Overview of shear modulus, maximum zone-centre phonon frequency without LO shift, Debye temperature and density in crystals of space group Cmmm

The table below lists the shear modulus, maximum zone-centre phonon frequency without LO shift, Debye temperature and density of 10 crystals of space group Cmmm, all calculated with PET-OMat-S in UPET.

\begin{tabular}{lrrrr}
\hline
crystal & shear modulus (GPa) & max. phonon at Γ, no LO shift (cm⁻¹) & elastic Debye temperature (K) & density (g/cm³) \\
\hline
Y2MgCdNi & 24.82 & 209.97 & 252.0 & 5.3 \\
Zr2InCdNi & 44.49 & 255.96 & 292.9 & 7.8 \\
CoCu3 & 59.49 & 265.26 & 380.2 & 9.0 \\
Fe2CoPd & 50.82 & 298.79 & 341.5 & 9.0 \\
Cr5Fe & 105.09 & 306.99 & 545.0 & 7.6 \\
Al2CoNi & 65.85 & 371.23 & 484.1 & 6.0 \\
SiTeO4 & 88.32 & 722.89 & 599.0 & 5.4 \\
Ta3RuO8 & 91.62 & 744.36 & 466.0 & 9.1 \\
TaV4CrO12 & 103.26 & 829.45 & 657.8 & 5.4 \\
Ir2RuWO8 & 96.33 & 833.43 & 466.4 & 9.9 \\
\hline
\end{tabular}

On the whole, crystals with a higher Debye temperature also have a higher shear modulus, though the trend is not strict. One exception is Al2CoNi against Ta3RuO8: Al2CoNi has the higher Debye temperature (484.1 K against 466.0 K), yet its shear modulus is lower, at 65.85 GPa compared with 91.62 GPa. The 3 crystals that contain nickel have a mean shear modulus of 45.05 GPa, compared with 84.99 GPa for the rest. Of all the entries, Cr5Fe comes out with the highest shear modulus (105.09 GPa) and Y2MgCdNi with the lowest shear modulus (24.82 GPa).